For 9 crystals of space group R3m, the table gives the minimum direct gaps as calculated with rev-vdW-DF2 using Quantum ESPRESSO. Unlike the other columns, the mean atomic mass follows directly from the formula.

```
crystal,mean atomic mass (u),minimum direct gap (eV)
Bi4Te3Se3,145.6,0.15
SnPb4TeSe4,139.1,0.29
Bi4Te3S3,131.5,0.31
GeSnTeSe,99.5,0.37
GeS,52.3,0.45
SrSnS3,60.5,0.59
Bi4Te3O3,126.7,0.64
WMoSeS3,75.8,1.10
Mo4TeS7,61.3,1.44
```

Of the crystals listed, Mo4TeS7 has the largest minimum direct gap, at 1.44 eV, and Bi4Te3Se3 the smallest, at 0.15 eV. In most cases, a crystal with a larger minimum direct gap has a lower mean atomic mass. One exception is WMoSeS3. It has a larger minimum direct gap than GeS, 1.10 eV against 0.45 eV, but a higher mean atomic mass, 75.8 u against 52.3 u. The minimum direct gap decreases steadily along Bi4Te3O3 0.64 eV, Bi4Te3S3 0.31 eV, Bi4Te3Se3 0.15 eV, where only one element changes down its group.